### Comparing defect formation energy and gap between filled and empty levels across point defects in crystals that contain zirconium

We used VASP 6.6.1 with PBE+D3(BJ) to calculate the defect formation energy and gap between filled and empty levels of 6 point defects in crystals that contain zirconium. The table shows what came out.

| crystal | crystal structure | defect | defect formation energy (eV) | gap between filled and empty levels (eV) |
|---|---|---|---|---|
| ZrHf2Se2S4 | C2/m | Zr interstitial, cell of 28 atoms | -1.7 | 0.0 |
| ZrHfSe4 | P-3m1 | Cu interstitial, cell of 25 atoms | 0.3 | 0.0 |
| ZrHf3Se8 | C2/m | Zr interstitial, cell of 25 atoms | -1.6 | 0.0 |
| ZrSnS4 | P2/m | Sn vacancy, cell of 23 atoms | 3.4 | 0.3 |
| ZrHfS4 | P2/m | Hf-on-Zr antisite, cell of 24 atoms | -0.1 | 0.7 |
| ZrHf2S6 | P-3m1 | S-on-Zr antisite, cell of 36 atoms | 6.2 | 0.9 |

In general, the gap between filled and empty levels and the defect formation energy go up together, although not in every case. One case that goes against this is the Hf-on-Zr antisite in ZrHfS4 compared with the Cu interstitial in ZrHfSe4. With a gap between filled and empty levels of 0.7 eV against 0.0 eV, the Hf-on-Zr antisite in ZrHfS4 has the larger gap between filled and empty levels, but its defect formation energy of -0.1 eV is lower than the 0.3 eV of the Cu interstitial in ZrHfSe4. The 3 crystals that contain selenium have a mean gap between filled and empty levels of 0.0 eV, compared with 0.6 eV for the others. The defects are neutral, and their energies refer to atoms exchanged with the pure elements.